The density and volume per atom in this table belong to 7 crystals of space group P-4m2 and result from calculations with PBEsol in VASP. You do not need a calculation for the mean atomic mass, since the formula already gives it.

```
crystal,mean atomic mass (u),density (g/cm³),volume per atom (Å³)
Si3GeO8,23.7,2.2,17.994
CsNaSnN2,60.5,4.7,21.501
GaSbP2,63.4,4.3,24.216
La2O3,65.2,6.0,18.127
FeNi3PtRu3,91.3,12.4,12.196
Ni2CuAg3Sn2,92.7,10.0,15.387
NiAg4PdSn2,104.3,10.3,16.771
```

As the density rises, the volume per atom tends to fall. CsNaSnN2 and Si3GeO8 go against the tendency. The density of CsNaSnN2 is higher (4.7 g/cm³, compared with 2.2 g/cm³), and still its volume per atom is larger: 21.501 Å³ compared with 17.994 Å³. Although CsNaSnN2 has the larger volume per atom, it is the denser of the two, because its atoms are heavier on average: 60.5 u against 23.7 u for Si3GeO8. Split the table into the 3 crystals that contain nickel and the rest. The mean volume per atom is 14.785 Å³ in the first group and 20.459 Å³ in the second.